# Results for germanium-doped crystals that contain tin: substitution energy and gap between filled and empty levels

This page gives calculated substitution energy and gap between filled and empty levels for 10 germanium-doped crystals that contain tin. The calculations were done in GPAW at the PBEsol level.

<table>
<tr><th>crystal</th><th>crystal structure</th><th>defect</th><th>substitution energy (eV)</th><th>gap between filled and empty levels (eV)</th></tr>
<tr><td>Sr4SnO6</td><td>R-3c</td><td>Ge-doped, cell of 44 atoms</td><td>-0.193</td><td>3.022</td></tr>
<tr><td>Cu2HgSnS4</td><td>I-42m</td><td>Ge-doped, cell of 32 atoms</td><td>0.070</td><td>0.000</td></tr>
<tr><td>Si3SnC4</td><td>P3m1</td><td>Ge-doped, cell of 32 atoms</td><td>1.124</td><td>1.024</td></tr>
<tr><td>SiSnC2</td><td>P3m1</td><td>Ge-doped, cell of 36 atoms</td><td>0.863</td><td>0.719</td></tr>
<tr><td>MgGa2SnAs4</td><td>I-42m</td><td>Ge-doped, cell of 32 atoms</td><td>1.008</td><td>0.000</td></tr>
<tr><td>ZnAg2SnS4</td><td>I-4</td><td>Ge-doped, cell of 32 atoms</td><td>0.092</td><td>0.476</td></tr>
<tr><td>SnBiSbSe4</td><td>–</td><td>Ge-doped, sheet, cell of 28 atoms</td><td>0.665</td><td>0.000</td></tr>
<tr><td>Si3Sn</td><td>R3m</td><td>Ge-doped, cell of 28 atoms</td><td>-0.120</td><td>0.083</td></tr>
<tr><td>Si4SnC5</td><td>P3m1</td><td>Ge-doped, cell of 40 atoms</td><td>1.159</td><td>0.953</td></tr>
<tr><td>ZnSnO3</td><td>R-3</td><td>Ge-doped, cell of 40 atoms</td><td>-0.122</td><td>1.506</td></tr>
</table>

For these crystals, knowing the gap between filled and empty levels tells you little about the substitution energy.

For the defect energies, atoms are exchanged with the pure elements, and the defects carry no charge.